The table below lists the minimum direct gap, electron affinity and ionisation energy of 16 sheets that contain hafnium, calculated with HSE06@PBE in GPAW 26.7.0. The crystal structures had been relaxed with PBE+D3(BJ) before these calculations were carried out.

| crystal | form | minimum direct gap (eV) | electron affinity (eV) | ionisation energy (eV) |
|---|---|---|---|---|
| Hf4Se3S5 | 3 layers | 1.56 | 4.81 | 6.373 |
| ZrHf2S6 | 4 layers | 2.54 | 4.92 | 6.845 |
| ZrHf3Se4S4 | single layer | 1.54 | 4.66 | 6.197 |
| ZrHfS4 | 3 layers | 1.96 | 4.96 | 6.873 |
| HfS2 | turned 180°, S over S | 2.91 | 4.90 | 6.874 |
| ZrHf3Se8 | single layer | 1.28 | 4.67 | 5.904 |
| ZrHfSeS3 | single layer | 1.76 | 4.78 | 6.495 |
| Zr2HfSe6 | single layer | 1.43 | 4.70 | 5.923 |
| Zr3HfS8 | 2 layers | 1.99 | 4.92 | 6.920 |
| Hf2Se3S | 3 layers | 1.34 | 4.77 | 6.048 |
| ZrHfSn2S8 | 2 layers | 2.55 | 5.00 | 7.159 |
| Hf4Se5S3 | 2 layers | 1.40 | 4.72 | 6.093 |
| ZrHf2Se3S3 | 2 layers | 1.65 | 4.79 | 6.211 |
| HfSn3Se8 | 3 layers | 0.94 | 5.59 | 6.409 |
| ZrHfO4 | 2 layers | 6.42 | 2.74 | 9.046 |
| HfSn2SeS5 | single layer | 1.88 | 5.26 | 6.658 |

The minimum direct gap and the ionisation energy broadly move together. A crystal with a larger minimum direct gap will usually have a higher ionisation energy, though not always. Zr2HfSe6 and HfSn3Se8 go against this tendency. The minimum direct gap is larger for Zr2HfSe6 (1.43 eV) than for HfSn3Se8 (0.94 eV), whereas the ionisation energy of Zr2HfSe6, 5.923 eV, is lower than that of HfSn3Se8, 6.409 eV.

ZrHfO4 has the largest minimum direct gap in the table, at 6.42 eV, whereas the smallest minimum direct gap belongs to HfSn3Se8, at 0.94 eV. The mean minimum direct gap is 1.48 eV among the 10 crystals that contain selenium and 3.06 eV among the remainder.